The mean nearest-neighbour distance, elastic constant C13 and Young's modulus of 12 crystals of space group P4_2/mmc are listed in the table below. All values were calculated with MACE-MPA-0 in MACE.

| crystal | mean nearest-neighbour distance (Å) | C13 (GPa) | Young's modulus (GPa) |
|---|---|---|---|
| MnPtBi | 2.7881 | 65 | 67.7 |
| MnPtSn | 2.7200 | 96 | 88.4 |
| TaW3 | 2.6261 | 165 | 227.4 |
| MnPtAs | 2.6242 | 104 | 70.0 |
| ReW3 | 2.5871 | 246 | 262.3 |
| NbNiSi | 2.4691 | 110 | 102.1 |
| CuSe | 2.4195 | 65 | 27.0 |
| PtS | 2.3393 | 116 | 75.6 |
| CuS | 2.2965 | 73 | 24.4 |
| BaSrHfPbO6 | 2.2686 | 74 | 190.3 |
| BaSrHfSnO6 | 2.2487 | 77 | 223.5 |
| CuO | 1.9591 | 110 | 75.2 |

A steady decline in the elastic constant C13 is observed when a single element is replaced by its heavier group homologues (CuO 110 GPa, CuS 73 GPa, CuSe 65 GPa). In most cases, the elastic constant C13 is higher where the Young's modulus is higher. The tendency does not hold for BaSrHfPbO6 and CuO. With a Young's modulus of 190.3 GPa, BaSrHfPbO6 exceeds CuO (75.2 GPa), but its elastic constant C13, 74 GPa, is lower than that of CuO, 110 GPa. BaSrHfSnO6 and PtS likewise run counter to the trend, since for BaSrHfSnO6 a higher Young's modulus (223.5 GPa versus 75.6 GPa) is accompanied by a lower elastic constant C13 (77 GPa versus 116 GPa). The crystals TaW3 and BaSrHfSnO6 have nearly the same Young's modulus (227.4 GPa and 223.5 GPa) but clearly different elastic constants C13 (165 GPa and 77 GPa).